Table of isotopically pure lattice thermal conductivity at 300 K and minimum optical phonon frequency for crystals that contain antimony

Here we report calculated isotopically pure lattice thermal conductivity at 300 K and minimum optical phonon frequency for 10 crystals that contain antimony. All values come from PET-OMat-S calculations run in UPET.

| crystal | lattice thermal conductivity at 300 K, single isotopes (W/(m K)) | min. optical phonon at Γ (cm⁻¹) |
|---|---|---|
| ScPdSb (half-Heusler) | 12.5 | 160.5 |
| B2SbAs (P-4m2) | 322.7 | 155.5 |
| AlGa2Sb2P (I-4m2) | 17.2 | 58.2 |
| GaIn4Sb2P3 (Imm2) | 7.9 | 34.2 |
| AlGa2Sb3 (I-4m2) | 27.7 | 57.0 |
| Al2SbP (P-4m2) | 34.2 | 95.9 |
| AlIn2Sb2P (I-4m2) | 14.5 | 46.4 |
| AlIn5Sb3As3 (P3m1) | 5.2 | 23.1 |
| Al3Ga2InSb6 (P3m1) | 12.0 | 26.0 |
| Al3GaIn2Sb6 (P3m1) | 9.3 | 24.2 |

Crystals with a higher minimum optical phonon frequency mostly show a higher isotopically pure lattice thermal conductivity at 300 K too, although not every pair need follow this. The trend does not hold for ScPdSb and AlGa2Sb3. Although the minimum optical phonon frequency of ScPdSb is higher (160.5 cm⁻¹ versus 57.0 cm⁻¹), its isotopically pure lattice thermal conductivity at 300 K (12.5 W/(m K)) is lower than that of AlGa2Sb3 (27.7 W/(m K)). The 7 crystals that contain aluminium have a mean isotopically pure lattice thermal conductivity at 300 K of 17.2 W/(m K), compared with 114.4 W/(m K) for the rest.